# Calculated formation energy and effective hole mass for crystals of space group Imm2

Unnamed-code calculations at the r2SCAN level provide the formation energy and effective hole mass listed here for 15 crystals of space group Imm2.

\begin{tabular}{lrr}
\hline
crystal & formation energy (eV/atom) & hole mass (mₑ) \\
\hline
BaHf2PbO6 & -3.20 & 1.19 \\
SiGe2SnO8 & -2.03 & 1.41 \\
Ca3MgSe4 & -1.96 & 0.44 \\
Ba3In2Se3O3 & -1.82 & 0.65 \\
YScAlN3 & -1.64 & 0.40 \\
MgZn4S4O & -1.27 & 0.59 \\
Lu2Sc2Ga2InN7 & -1.19 & 0.45 \\
AlGa2N3 & -0.97 & 0.50 \\
ZnCd2S3 & -0.87 & 0.37 \\
ZnCd2Se3 & -0.78 & 0.25 \\
AlGaInP3 & -0.53 & 0.26 \\
Cd5Hg2Te6Se & -0.48 & 0.14 \\
Zn5Hg2Te6Se & -0.48 & 0.37 \\
AlGa2SbP2 & -0.40 & 0.21 \\
Ga5SbAs4 & -0.40 & 0.10 \\
\hline
\end{tabular}

- Effective hole mass ranges from 0.10 mₑ for Ga5SbAs4 to 1.41 mₑ for SiGe2SnO8.
- Where the formation energy is higher, the effective hole mass tends to be smaller.
- Not every pair follows this. For MgZn4S4O, the formation energy is higher than for Ca3MgSe4 (−1.27 eV/atom against −1.96 eV/atom), but the effective hole mass is larger (0.59 mₑ against 0.44 mₑ).
- The comparison of AlGa2N3 with YScAlN3 gives one more exception. Here AlGa2N3 shows the higher formation energy, −0.97 eV/atom against −1.64 eV/atom, whereas its effective hole mass of 0.50 mₑ is larger than the value of 0.40 mₑ for YScAlN3.
- Of the crystals in the table, 4 contain oxygen. Their mean effective hole mass is 0.96 mₑ, while the remaining ones average 0.32 mₑ.